Volume per atom, density and formation energy of crystals of four elements

Each row of the table is one of 13 crystals of four elements. The columns give the volume per atom, density and formation energy from PBE calculations. VASP was used for all of them.

```
crystal,structure,volume per atom (Å³),density (g/cm³),formation energy (eV/atom)
MgNiPCl,I-4m2,17.9,3.461,-0.455
Al2GaPN2,P2_1,13.6,3.707,-0.769
HfSiGeTe6,P2,49.2,3.922,0.025
YSc3Al3N7,I4mm,10.9,4.364,-1.455
BaZn2TeC,P3m1,22.8,5.943,-0.036
RbTaCuN2,P-4m2,18.8,6.308,-0.239
ScMn2BiO6,R3,11.9,6.424,-1.979
NbTl6AsSe8,P-43m,32.4,6.495,-0.421
LuZnAlC2,P-4m2,14.2,6.799,0.024
Pt3Si3BC,Amm2,18.3,7.853,0.434
TaNbCS,Imm2,13.5,9.785,-0.681
Ta3Nb3C4N2,Pm,12.0,10.331,-0.519
HfW3Mo2N6,C2/m,10.4,13.321,-0.490
```

The largest volume per atom in the table is that of HfSiGeTe6. The smallest is that of HfW3Mo2N6. Crystals with a higher formation energy mostly have a larger volume per atom as well. This is a tendency, not a strict rule. LuZnAlC2 and NbTl6AsSe8 do not fit the tendency. LuZnAlC2 has a higher formation energy (0.024 eV/atom, against -0.421 eV/atom for NbTl6AsSe8). Its volume per atom is smaller all the same (14.2 Å³, against 32.4 Å³).

Calculations of this kind do not show whether all of these crystals can be made. Some of them exist only on paper.